Formation energy, shear modulus and transverse speed of sound of crystals of space group Cmcm, calculated values

Here are the formation energy, shear modulus and transverse speed of sound of 17 crystals of space group Cmcm. None of these values is taken from experiment: each comes from my own PBEsol calculation in the unnamed plane-wave code.

| crystal | formation energy (eV/atom) | shear modulus (GPa) | transverse speed of sound (km/s) |
|---|---|---|---|
| Zr3Te2Se | −1.06 | 67 | 3.0 |
| Zr3AlN | −1.07 | 93 | 3.9 |
| K2CrO4 | −2.04 | 13 | 2.2 |
| BaZnO2 | −2.10 | 48 | 2.7 |
| NaMgF3 | −3.21 | 33 | 3.3 |
| Zr2HfAlN | −1.05 | 95 | 3.5 |
| ThRh | −0.90 | 22 | 1.3 |
| Hf3AlN | −1.02 | 104 | 3.0 |
| CsAg2I3 | −0.83 | 5 | 1.0 |
| RbAg2I3 | −0.79 | 6 | 1.1 |
| ThAl4Co | −0.50 | 67 | 3.3 |
| ZrTiGe | −0.69 | 67 | 3.2 |
| CaRuO3 | −1.89 | 86 | 3.9 |
| Ca2AuN | −0.83 | 35 | 2.4 |
| CoRu | 0.13 | 154 | 3.7 |
| ThPt | −1.15 | 29 | 1.4 |
| Cs2PbO3 | −1.26 | 10 | 1.2 |

The formation energy and the shear modulus do not appear to be related in any clear way here. In this table CoRu has the highest formation energy, 0.13 eV/atom, and NaMgF3 the lowest, −3.21 eV/atom.